Crystals that contain fluorine: maximum atomic spin moment, density and mean nearest-neighbour distance

Here we have calculated the maximum atomic spin moment, density and mean nearest-neighbour distance for 10 crystals that contain fluorine, using PBEsol as the method and the unnamed code as the program, and collected the results in a table. The mean atomic mass in the table is not a result of the calculations. It follows directly from the chemical formula. Calculations like these cannot tell us whether every one of these crystals can actually be made, and some of them exist only on paper.

| crystal | structure | max. spin moment of an atom (μB) | mean atomic mass (u) | density (g/cm³) | mean nearest-neighbour distance (Å) |
|---|---|---|---|---|---|
| KNaMnF4 | I4mm | 4.022 | 28 | 3.004 | 2.1494 |
| FeF2 | rutile | 3.270 | 31 | 4.386 | 1.9691 |
| K2CrF4 | I4/mmm | 2.977 | 29 | 3.020 | 2.1815 |
| TiCoF6 | P4/mmm | 2.554 | 28 | 3.165 | 1.8750 |
| Li4Co3OF8 | Cm | 2.538 | 23 | 4.155 | 1.9880 |
| SrMnF6 | R-3m | 2.478 | 32 | 4.322 | 1.9140 |
| CsCrF4 | P-62m | 2.282 | 43 | 4.254 | 2.0877 |
| LiVI2F | P2/m | 2.011 | 66 | 4.685 | 2.5044 |
| CrCdF6 | R-3 | 1.696 | 35 | 4.244 | 1.8742 |
| Rb3CeF6 | Fm-3m | 0.853 | 51 | 3.626 | 2.5358 |

- Of all the crystals listed, KNaMnF4 has the largest maximum atomic spin moment (4.022 μB) and Rb3CeF6 the smallest (0.853 μB).
- The mean atomic mass and the maximum atomic spin moment generally move in opposite directions here: where the mean atomic mass is higher, the maximum atomic spin moment is usually smaller.
- Not every pair follows the trend, however. FeF2 has a higher mean atomic mass than Li4Co3OF8, with 31 u compared with 23 u, but its maximum atomic spin moment of 3.270 μB is larger than the 2.538 μB of Li4Co3OF8.